# Calculated Poisson's ratio, Young's modulus and elastic constant C12 for crystals of four elements

The Poisson's ratio, Young's modulus and elastic constant C12 shown for these 9 crystals of four elements come from PET-OMAD-S calculations run in UPET. No calculation is needed for the mean atomic mass, which the formula fixes.

```
crystal      structure  Poisson's ratio  Young's modulus (GPa)  mean atomic mass (u)  C12 (GPa)
Ca4In4SbAs3        R3m             0.22                   73.4                 80.51      24.25
BeHg3SeS3          R3m             0.38                   40.6                 98.24      45.28
Nb2Ge2SnC        I-4m2             0.37                   55.0                 76.97      46.29
Mg2AlCuSe4       I-42m             0.34                   51.9                 56.88      47.34
HgSnAsN           P3m1             0.32                   70.6                102.06      50.95
Zr4AlInN2        P-6m2             0.25                  200.1                 66.84      78.00
Ba3In2Cl2O5     I4/mmm             0.30                   82.8                 66.04      81.88
ZrVCN              R3m             0.24                  387.6                 42.05     149.23
Ti2VC2N          P-3m1             0.23                  446.8                 30.78     151.51
```

BeHg3SeS3 has the highest Poisson's ratio in the table (0.38). The lowest belongs to Ca4In4SbAs3 (0.22). Where the Poisson's ratio is higher, the Young's modulus is usually lower. One exception is Zr4AlInN2. It has a higher Poisson's ratio than Ca4In4SbAs3, 0.25 against 0.22, but a higher Young's modulus, 200.1 GPa against 73.4 GPa. For the 4 crystals that contain nitrogen, the mean Poisson's ratio comes to 0.26. For the others it comes to 0.32. Such calculations leave open whether all of these crystals can be made. Several are known only on paper.